### Band gap and net spin moment per atom of single layers

For 7 single layers I calculated band gap and net spin moment per atom with PBE. The runs were done in PySCF, and the results are in the table.

```
crystal	band gap (eV)	net moment per atom (μB)
CrBr3	1.6	0.750
MnBiSbS4	0.7	0.714
MnGa2S4	0.0	0.636
FeCl3	0.6	1.250
VCrBr6	0.0	0.625
MnBiSbSe4	0.4	0.714
FeNiS2	0.0	0.338
```

As a rule, net spin moment per atom and band gap go up together here: a larger net spin moment per atom mostly comes with a larger band gap. Compare FeCl3 with CrBr3: net spin moment per atom 1.250 μB against 0.750 μB, so FeCl3 has the larger net spin moment per atom. Its band gap, 0.6 eV, is still smaller than the 1.6 eV of CrBr3.